# Point defects in crystals that contain magnesium compared by outward shift of the neighbours and maximum shift of a host atom

Below are 10 point defects in crystals that contain magnesium with their outward shift of the neighbours and maximum shift of a host atom. The values come from EAM calculations in LAMMPS 22 Jul 2025.

| crystal | crystal structure | defect | mean outward shift of neighbours (Å) | max. shift of a host atom (Å) |
|---|---|---|---|---|
| MgAu | CsCl type | Mg-on-Au antisite, cell of 32 atoms | 0.02 | 0.038 |
| Mg | fcc | Mg vacancy, cell of 35 atoms | -0.02 | 0.033 |
| Mg5Pb | R32 | Mg vacancy (next to 9 Mg and 3 Pb), cell of 23 atoms | -0.02 | 0.050 |
| Mg2Pb | CdI2 type | Mg-on-Pb antisite, cell of 27 atoms | -0.03 | 0.032 |
| Mg2Cu3Au | R-3m | Cu vacancy, −0.75% biaxial strain in the (0001) plane, cell of 23 atoms | -0.04 | 0.127 |
| MgAl3 | Cmmm | Al vacancy (next to 8 Al and 4 Mg), cell of 31 atoms | -0.04 | 0.086 |
| MgCu2 | cubic Laves | Cu vacancy, cell of 23 atoms | -0.04 | 0.048 |
| MgAl2 | P-3m1 | Al vacancy, cell of 26 atoms | -0.05 | 0.254 |
| MgPd3 | I4/mmm | Pd-on-Mg antisite, cell of 32 atoms | -0.07 | 0.076 |
| MgAlAu2 | P6_3/mmc | Al vacancy, cell of 31 atoms | -0.20 | 0.203 |

There is a general tendency for the maximum shift of a host atom to decrease as the outward shift of the neighbours increases. The Mg-on-Au antisite in MgAu and the Mg-on-Pb antisite in Mg2Pb go against this: the Mg-on-Au antisite in MgAu has the larger outward shift of the neighbours (0.02 Å against -0.03 Å), yet its maximum shift of a host atom is larger (0.038 Å against 0.032 Å). The maximum shift of a host atom ranges from 0.032 Å for the Mg-on-Pb antisite in Mg2Pb to 0.254 Å for the Al vacancy in MgAl2.